**Band gaps of crystals of space group Cm, calculated values**

For 6 crystals of space group Cm, the band gaps were computed with revTPSS in VASP. The table shows them. Structure relaxation was done earlier, with r2SCAN+D3(BJ). The mean atomic mass column comes from the formula, not from the calculations.

```
crystal     mean atomic mass (u)  band gap (eV)
Hf2TeSeS2                 104.61           0.00
Ga4Se3S                    68.48           1.29
Zr2Se3S                    75.24           0.47
Sb2Te2S                   106.16           0.26
As2Te2S                    87.42           0.22
Ta2W2TeSe7                117.50           0.00
```

The mean atomic mass and the band gap mostly run opposite: where the mean atomic mass is higher, the band gap tends to be smaller. An exception is Sb2Te2S: its mean atomic mass is higher than that of Hf2TeSeS2 (106.16 u against 104.61 u), yet its band gap is larger (0.26 eV against 0.00 eV).